## Calculated mean nearest-neighbour distance and effective hole mass across crystals that contain magnesium

This table gathers 16 crystals that contain magnesium and gives the mean nearest-neighbour distance and effective hole mass of each, as PBEsol predicts them in GPAW 26.7.0.

```
crystal	mean nearest-neighbour distance (Å)	hole mass (mₑ)
MgBeHg2Te4 (P3m1)	2.67	0.1
Mg4TiSnO8 (F-43m)	1.95	1.0
MgZn2SeS2 (I-4m2)	2.37	0.4
MgZnHg2Te4 (Pmm2)	2.74	0.1
MgZnCd2O4 (Cm)	2.02	0.3
Mg2ZnCdSO3 (Pm)	2.04	0.5
Mg8SeS7 (P3m1)	2.45	0.7
MgZnSi2O6 (R3)	1.82	2.2
MgCd2Te2S (I-4m2)	2.67	0.3
MgTe (wurtzite)	2.79	0.4
Mg2ZnCdO4 (Pm)	1.99	1.0
Li2MgZnH6 (Fm-3m)	1.94	0.5
Mg2SiSnO6 (R3)	1.89	2.0
MgSnO3 (R32)	2.04	2.1
MgZn5O6 (R3)	1.97	0.6
MgGeAsP (I2_12_12_1)	2.42	0.2
```

Compare MgZnCd2O4 and MgSnO3: almost equal in mean nearest-neighbour distance (2.02 Å and 2.04 Å), they part ways in effective hole mass (0.3 mₑ and 2.1 mₑ). Crystals with a larger mean nearest-neighbour distance mostly have a smaller effective hole mass. With a mean nearest-neighbour distance of 2.04 Å, MgSnO3 outranks Li2MgZnH6 at 1.94 Å. Its effective hole mass, however, comes out larger: 2.1 mₑ for MgSnO3 against 0.5 mₑ for Li2MgZnH6. The 3 crystals that contain tin have a mean effective hole mass of 1.7 mₑ, while the others average 0.6 mₑ.